The following table contains the density, volume per atom and net spin moment per atom of 9 crystals that contain nickel. None of the values are measured. They were obtained from calculations with PBEsol in VASP.

```
crystal	structure	density (g/cm³)	volume per atom (Å³)	net moment per atom (μB)
K2SrNiN6O12	Fm-3	3.0	12.78	0.1
V2CoNiSi2	R3m	5.8	13.04	0.1
NiMo6Se8	R-3	7.4	18.93	0.0
NiWO4	P2/c	8.1	10.43	0.3
MnFe2Ni5	C222	8.8	10.85	1.4
Fe7CoNi6	P4/mmm	8.9	10.72	1.6
FeCo2Ni	P2/m	9.1	10.58	1.6
MnFeNi3Pd3	Pmm2	10.0	12.53	1.2
Mn2Ni5Pt	Cmmm	10.8	11.46	1.2
```

A larger volume per atom usually goes together with a smaller net spin moment per atom in this table. A case that does not fit is that of MnFe2Ni5 and NiWO4. The volume per atom is 10.85 Å³ for MnFe2Ni5 and 10.43 Å³ for NiWO4, and the net spin moment per atom is 1.4 μB and 0.3 μB, so the crystal with the larger volume per atom here has the larger net spin moment per atom. The mean net spin moment per atom is 1.4 μB among the 4 crystals that contain iron and 0.3 μB among those that do not. Although K2SrNiN6O12 and MnFeNi3Pd3 are almost equal in volume per atom, at 12.78 Å³ and 12.53 Å³, their net spin moment per atom differs markedly: 0.1 μB against 1.2 μB.

A calculation of this kind does not reveal whether a crystal can be made. Some of the crystals considered here exist only on paper.